Density of states near the Fermi level and mean nearest-neighbour distance of crystals of space group P3m1

This entry covers 14 crystals of space group P3m1. Their density of states near the Fermi level and mean nearest-neighbour distance were calculated with PBEsol, using GPAW. The mean atomic mass is given for reference. It follows from the formula alone.

| crystal | mean atomic mass (u) | DOS within 0.2 eV of the Fermi level (states/eV per atom) | mean nearest-neighbour distance (Å) |
|---|---|---|---|
| Zn4As2S | 63 | 0.1 | 2.322 |
| TaAlC2 | 58 | 0.1 | 2.036 |
| B3SbAs2N2 | 42 | 0.2 | 1.766 |
| AlSbAsP | 64 | 0.2 | 2.485 |
| Cu2AsBr | 70 | 0.3 | 2.326 |
| InNi2CuSb | 84 | 0.4 | 2.515 |
| Pd3Pt2Si3Ge2 | 94 | 0.4 | 2.449 |
| In2AgAuPd2 | 125 | 0.4 | 2.765 |
| Hf2AlCu | 112 | 0.6 | 2.721 |
| NiAuPdGe | 109 | 0.6 | 2.526 |
| Co2Pd2SiGe | 72 | 0.7 | 2.389 |
| Ni2SeS | 57 | 0.8 | 2.176 |
| AlCo | 43 | 0.9 | 2.440 |
| Co2Ni2GePb | 86 | 0.9 | 2.384 |

The largest mean nearest-neighbour distance here is 2.765 Å, for In2AgAuPd2. The smallest is 1.766 Å, for B3SbAs2N2. The mean nearest-neighbour distance and the mean atomic mass tend to rise together. Some crystals do not follow this. AlSbAsP and Co2Ni2GePb do not fit the tendency. The mean nearest-neighbour distance is 2.485 Å for AlSbAsP and 2.384 Å for Co2Ni2GePb. The mean atomic mass is 64 u for AlSbAsP and 86 u for Co2Ni2GePb, so the mean atomic mass of AlSbAsP is lower. Likewise, AlCo has a larger mean nearest-neighbour distance than Zn4As2S, at 2.440 Å compared with 2.322 Å. Its mean atomic mass of 43 u is nevertheless lower than the 63 u of Zn4As2S. A similar mean nearest-neighbour distance does not mean a similar mean atomic mass. Pd3Pt2Si3Ge2 has 2.449 Å and 94 u, while AlCo has 2.440 Å and 43 u.